# Computed distance to the site's neighbours and change in volume per atom of selected point defects in crystals that contain selenium

We calculated the distance to the site's neighbours and change in volume per atom of 10 point defects in crystals that contain selenium with optPBE-vdW in VASP, and the table summarizes the results.

| crystal | crystal structure | defect | mean distance to neighbours (Å) | change in volume (%) |
|---|---|---|---|---|
| SnSb4Se7 | P-3m1 | Br-doped, cell of 48 atoms | 3.165 | 1.299 |
| Mg2GaCuSe4 | I-42m | I-doped, cell of 40 atoms | 2.892 | 2.530 |
| Mo4Se7S | R3m | I-doped, cell of 24 atoms | 2.847 | 2.287 |
| WMo2Te4Se2 | P-6m2 | Sb-doped, cell of 36 atoms | 2.767 | 3.065 |
| ZrSe2 | CdI2 type | Cu-doped, cell of 27 atoms | 2.656 | −1.384 |
| ZnSe | wurtzite | Sn-doped, cell of 36 atoms | 2.651 | 1.704 |
| Ga4CdSb4Se | R3m | As-doped, cell of 40 atoms | 2.575 | −0.170 |
| SnSe2 | CdI2 type | Si-doped, cell of 27 atoms | 2.558 | −1.998 |
| PtSe2 | CdI2 type | Ru-doped, cell of 27 atoms | 2.516 | −3.589 |
| Cu2ZnSnSe4 | I-42m | 6.25% Ge | 2.511 | 0.003 |

Crystals with a larger change in volume per atom mostly have a larger distance to the site's neighbours as well, though this is a tendency and not a strict rule. Compare Sb-doped WMo2Te4Se2 with Br-doped SnSb4Se7. Although Sb-doped WMo2Te4Se2 has the larger change in volume per atom (3.065 % versus 1.299 %), its distance to the site's neighbours of 2.767 Å is smaller than the 3.165 Å of Br-doped SnSb4Se7. Br-doped SnSb4Se7 has the largest distance to the site's neighbours in the table (3.165 Å), and Cu2ZnSnSe4 with 6.25% Ge the smallest (2.511 Å).